Values of elastic constant C13 and band gap calculated for crystals of space group I4/mmm that contain oxygen

The elastic constant C13 and band gap reported here for 11 crystals of space group I4/mmm that contain oxygen are calculated values. They were obtained with the unnamed plane-wave code, using r2SCAN.

| crystal | C13 (GPa) | band gap (eV) |
|---|---|---|
| Ba3Zr2O7 | 74 | 3.7 |
| SrO2 | 42 | 3.5 |
| BaO2 | 36 | 2.7 |
| Ba3Sn2O7 | 77 | 2.6 |
| LiAgO | 43 | 1.5 |
| Ba8As4H2O | 19 | 1.0 |
| Ba8Sb4H2O | 17 | 1.0 |
| VO2 | 82 | 0.0 |
| Ba2Fe2Se2OF2 | 48 | 0.0 |
| Ba2Fe2Se2Cl2O | 33 | 0.0 |
| Ba2Fe2H2Se2O | 39 | 0.0 |

- The highest elastic constant C13 in the table is found for VO2, at 82 GPa, and the lowest for Ba8Sb4H2O, at 17 GPa.
- When the crystals are compared by elastic constant C13, no consistent trend in the band gap is observed.
- Averaged over the 3 crystals that contain hydrogen, the elastic constant C13 is 25 GPa. For the other crystals, the average is 54 GPa.